Comparing crystals of space group P2_1/m by volume per atom, minimum optical phonon frequency and formation energy

Below you will find 11 crystals of space group P2_1/m. Their volume per atom, minimum optical phonon frequency and formation energy were calculated with PBEsol, and the unnamed code was the program used.

<table>
<tr><th>crystal</th><th>volume per atom (Å³)</th><th>min. optical phonon at Γ (cm⁻¹)</th><th>formation energy (eV/atom)</th></tr>
<tr><td>Si3C</td><td>15.042</td><td>-638.85</td><td>0.63</td></tr>
<tr><td>NaHO</td><td>10.402</td><td>-350.71</td><td>-1.35</td></tr>
<tr><td>InAu3BiSb</td><td>22.309</td><td>25.60</td><td>-0.07</td></tr>
<tr><td>Si3Sn</td><td>22.921</td><td>31.76</td><td>0.15</td></tr>
<tr><td>SiSn2C</td><td>21.029</td><td>53.88</td><td>0.47</td></tr>
<tr><td>NiPtSiGe</td><td>14.085</td><td>89.40</td><td>-0.55</td></tr>
<tr><td>SrSO3</td><td>13.901</td><td>95.81</td><td>-2.28</td></tr>
<tr><td>AgMo</td><td>15.990</td><td>98.14</td><td>0.38</td></tr>
<tr><td>NiPdSiGe</td><td>13.889</td><td>106.27</td><td>-0.51</td></tr>
<tr><td>CoNiSiGe</td><td>12.326</td><td>123.93</td><td>-0.47</td></tr>
<tr><td>Ti2BC</td><td>10.294</td><td>212.62</td><td>-0.82</td></tr>
</table>

As a general pattern, the volume per atom tends to be larger where the formation energy is higher. Some crystals may not follow it. Looking closely, Si3C and InAu3BiSb do not fit the pattern. The formation energy is 0.63 eV/atom for Si3C and -0.07 eV/atom for InAu3BiSb, while the volume per atom is 15.042 Å³ for Si3C and 22.309 Å³ for InAu3BiSb, so the volume per atom of Si3C is smaller. If we average separately, the 6 crystals that contain silicon reach a mean formation energy of -0.05 eV/atom, and the rest reach -0.83 eV/atom.

As a beginner, you may be surprised to see negative phonon frequencies in this table. They are how imaginary frequencies are written, and they show that the structure is not stable in this form.